**Results for crystals that contain aluminium: Fermi velocity, band gap, mean nearest-neighbour distance and density of states near the Fermi level**

Calculations with RPBE in VASP 6.6.1 give the Fermi velocity, band gap, mean nearest-neighbour distance and density of states near the Fermi level of 10 crystals that contain aluminium. The table collects the results.

```
crystal           mean Fermi velocity (×10⁵ m/s)  band gap (eV)  mean nearest-neighbour distance (Å)  DOS within 0.2 eV of the Fermi level (states/eV per atom)
AlCu (CsCl type)                           8.230          0.000                                 2.62                                                      0.368
MgAl (R-3m)                               11.917          0.000                                 3.03                                                      0.406
AlRu (CsCl type)                           5.342          0.000                                 2.61                                                      0.833
AlFeMo (I4mm)                              2.808          0.000                                 2.52                                                      0.762
AlPd (CsCl type)                          10.389          0.000                                 2.68                                                      0.325
Al2Ni (P-3m1)                              5.714          0.000                                 2.50                                                      0.430
AlCo (P4/nmm)                              3.087          0.000                                 2.45                                                      0.756
AlMo (Cmmm)                                6.313          0.000                                 2.71                                                      0.597
AlCo (R-3m)                                3.287          0.000                                 2.51                                                      0.892
LiAl (Fd-3m)                               5.509          0.000                                 2.77                                                      0.176
```

- Among these crystals, the mean nearest-neighbour distance of MgAl is largest, namely 3.03 Å. That of AlCo (P4/nmm) is smallest, namely 2.45 Å.
- On the whole, the Fermi velocity is higher where the mean nearest-neighbour distance is larger. This is a tendency, not a law.
- LiAl is an exception. Its mean nearest-neighbour distance is larger than that of AlCu (2.77 Å against 2.62 Å). Yet its Fermi velocity, 5.509 ×10⁵ m/s, is lower than that of AlCu, 8.230 ×10⁵ m/s.